Results for crystals that contain lead: formation energy, degree of spin polarisation near the Fermi level and density of states near the Fermi level

Calculated formation energy, degree of spin polarisation near the Fermi level and density of states near the Fermi level (method r2SCAN, code GPAW) are tabulated for 7 crystals that contain lead. Mean atomic masses are taken from the chemical formula, not calculated.

| crystal | structure | formation energy (eV/atom) | degree of spin polarisation (%) | mean atomic mass (u) | DOS within 0.2 eV of the Fermi level (states/eV per atom) |
|---|---|---|---|---|---|
| TiVPb2O6 | P4/mmm | −2.27 | 100 | 60.92 | 0.2 |
| ZrRuPb2O6 | P4/mmm | −1.87 | 88 | 70.27 | 0.2 |
| CaRu2PbO6 | I-42m | −1.56 | 81 | 54.54 | 0.3 |
| Fe2CoPb | F-43m | 0.36 | 60 | 94.46 | 0.8 |
| MnCo2Pb | Heusler | 0.17 | 23 | 95.00 | 0.6 |
| CoWPb2O6 | Fm-3m | −1.65 | 100 | 75.32 | 0.5 |
| TaFePb2O6 | P4/mmm | −1.99 | 62 | 74.72 | 0.1 |

A higher degree of spin polarisation near the Fermi level mostly goes with a lower formation energy. CoWPb2O6 and TaFePb2O6 do not follow this: CoWPb2O6 has the higher degree of spin polarisation near the Fermi level (100 % against 62 %), but its formation energy is higher (−1.65 eV/atom against −1.99 eV/atom).